For 20 crystals of space group P-6m2, the mean nearest-neighbour distance and elastic constant C11 given here were calculated with SevenNet-l3i5, using SevenNet 0.13.0.

| crystal | mean nearest-neighbour distance (Å) | C11 (GPa) |
|---|---|---|
| W2MoN3 | 2.192 | 521.1 |
| HfNbC2 | 2.280 | 452.0 |
| HfVN2 | 2.150 | 415.5 |
| AlCo6Mo | 2.487 | 291.8 |
| TiCo6Mo | 2.491 | 289.4 |
| ZrCo6Si3Ge3 | 2.402 | 276.6 |
| LuFe6Si3Ge3 | 2.454 | 258.1 |
| FeNi2Pt | 2.496 | 252.8 |
| TaNbPC | 2.316 | 249.1 |
| Ni4SiSn | 2.385 | 228.4 |
| In2CdSnO6 | 2.098 | 181.0 |
| Al3Cu3Pt2 | 2.493 | 178.1 |
| MgTiInC | 2.408 | 153.5 |
| Zr6BiSb | 3.114 | 130.6 |
| EuAl9PdRh | 2.616 | 130.0 |
| Ti6BiSb | 2.881 | 128.1 |
| AgAu2Sb | 2.929 | 92.6 |
| Sr2Sc2As2C | 2.668 | 85.6 |
| Ca3TiAs2C | 2.642 | 76.0 |
| GdYTe2 | 3.129 | 74.7 |

Of all entries, In2CdSnO6 has the smallest mean nearest-neighbour distance at 2.098 Å, and GdYTe2 the largest at 3.129 Å. As a rule, though with some exceptions, the crystals with the higher elastic constants C11 have the smaller mean nearest-neighbour distances. AlCo6Mo goes against this trend. Its elastic constant C11 is higher than that of In2CdSnO6, 291.8 GPa against 181.0 GPa. Yet its mean nearest-neighbour distance is larger, 2.487 Å against 2.098 Å. TiCo6Mo and Ni4SiSn form a further exception. The elastic constant C11 of TiCo6Mo is higher (289.4 GPa versus 228.4 GPa), while its mean nearest-neighbour distance (2.491 Å) is larger than that of Ni4SiSn (2.385 Å).